The table holds 8 phosphorus interstitials in crystals that contain phosphorus. It lists their maximum atomic spin moment and gap between filled and empty levels. VASP 6.6.1 was used to compute these with HSE06. The crystal structures were relaxed beforehand with PBEsol.

| crystal | crystal structure | defect | max. spin moment of an atom (μB) | gap between filled and empty levels (eV) |
|---|---|---|---|---|
| AlGa3SbAs2P | Cm | P interstitial, cell of 33 atoms | 0.25 | 0.8 |
| Al2BP3 | I-4m2 | P interstitial, cell of 31 atoms | 0.24 | 0.6 |
| GaIn3As2P2 | Pm | P interstitial, cell of 33 atoms | 0.18 | 0.7 |
| InP | wurtzite | P interstitial, cell of 37 atoms | 0.17 | 0.9 |
| AlB3P4 | P-43m | P interstitial, cell of 33 atoms | 0.16 | 0.6 |
| Al2AsP | R3m | P interstitial, −1% biaxial strain in the (0001) plane, cell of 29 atoms | 0.16 | 0.4 |
| Mg3P2 | P-3m1 | P interstitial, cell of 31 atoms | 0.14 | 0.0 |
| AlP | wurtzite | P interstitial, cell of 37 atoms | 0.14 | 0.4 |

The gap between filled and empty levels ranges from 0.0 eV to 0.9 eV. The low end is the P interstitial in Mg3P2. The high end is the P interstitial in InP. The gap between filled and empty levels mostly grows with the maximum atomic spin moment. A few crystals may break this pattern. Compare the P interstitial in Al2BP3 with the P interstitial in InP. The maximum atomic spin moment is larger for the P interstitial in Al2BP3, at 0.24 μB against 0.17 μB. The gap between filled and empty levels of the P interstitial in Al2BP3, 0.6 eV, is nevertheless smaller than that of the P interstitial in InP, 0.9 eV.